**Point defects in crystals that contain titanium: change in volume per atom, distance to the site's neighbours and substitution energy**

For 10 point defects in crystals that contain titanium we have calculated the change in volume per atom, distance to the site's neighbours and substitution energy with PBEsol, using VASP, and the results are collected in the following table.

```
crystal	crystal structure	defect	change in volume (%)	mean distance to neighbours (Å)	substitution energy (eV)
TiZnO3	C2/m	In-doped, cell of 30 atoms	2.212	2.17	1.05
HfTi3N4	R-3m	Sn-doped, cell of 32 atoms	2.189	2.16	6.85
MgHfTiO5	C2/m	La-doped, cell of 48 atoms	1.935	2.35	4.08
Ti2WSi6	C222	Zr-doped, cell of 36 atoms	1.472	2.70	0.41
Ba2TiRuO6	Fm-3m	Ta-doped, cell of 40 atoms	1.061	1.99	-0.07
TiAl4Cu	I4/mmm	Zn-doped, cell of 24 atoms	0.859	2.68	-0.17
Ti3CoCuRu	P4mm	V-doped, cell of 24 atoms	-0.626	2.74	0.96
TiTaNb2C2	P3m1	V-doped, cell of 24 atoms	-1.345	2.05	0.41
TiAl3	C2/m	Mn-doped, cell of 24 atoms	-1.736	2.77	0.54
MgTiIn2N4	P-6m2	Ge-doped, cell of 32 atoms	-2.276	1.90	-0.63
```

In the table, In-doped TiZnO3 has the largest change in volume per atom and Ge-doped MgTiIn2N4 the smallest, with values of 2.212 % and −2.276 % respectively. We can see a general tendency here: where the change in volume per atom is larger, the substitution energy is mostly higher as well.

Looking closely, Ta-doped Ba2TiRuO6 and Mn-doped TiAl3 do not fit the pattern. The change in volume per atom is 1.061 % for Ta-doped Ba2TiRuO6 and −1.736 % for Mn-doped TiAl3, while the substitution energy is −0.07 eV for Ta-doped Ba2TiRuO6 and 0.54 eV for Mn-doped TiAl3, so the substitution energy of Ta-doped Ba2TiRuO6 is lower. Although the change in volume per atom of In-doped TiZnO3, 2.212 %, is close to that of Sn-doped HfTi3N4, 2.189 %, the substitution energy of the two is clearly different: 1.05 eV against 6.85 eV. Splitting the table into the 3 crystals that contain oxygen and those that do not, we find mean values of the change in volume per atom of 1.736 % and −0.209 % respectively. The energies listed are those of neutral defects, where atoms are exchanged with the pure elements.